Crystals of space group C2: effective hole mass and band gap

For 8 crystals of space group C2, we calculated the effective hole mass and band gap with rSCAN, using VASP, and collect the results here. The structures had been relaxed beforehand with r2SCAN. The mean atomic mass column is taken from the formulas rather than computed.

| crystal | mean atomic mass (u) | hole mass (mₑ) | band gap (eV) |
|---|---|---|---|
| ScAl2In3N6 | 44 | 0.596 | 2.1 |
| In2CdSe2S2 | 81 | 0.404 | 1.6 |
| ScGa2In3N6 | 51 | 0.618 | 1.3 |
| Al2GaAg3Se6 | 77 | 0.326 | 0.9 |
| YSc6GaN8 | 34 | 0.380 | 0.7 |
| ScIn3Bi2N6 | 74 | 0.316 | 0.7 |
| AlGa2Ag3Se6 | 80 | 0.242 | 0.6 |
| Cd4Hg2Te4SeS | 123 | 0.135 | 0.4 |

In this set, the effective hole mass is largest for ScGa2In3N6 (0.618 mₑ) and smallest for Cd4Hg2Te4SeS (0.135 mₑ). Looking across the table, band gap and effective hole mass mostly move together, a larger band gap usually meaning a larger effective hole mass. ScAl2In3N6 runs against this trend: its band gap is larger than that of ScGa2In3N6 (2.1 eV against 1.3 eV), yet its effective hole mass, at 0.596 mₑ, is smaller than the 0.618 mₑ of ScGa2In3N6.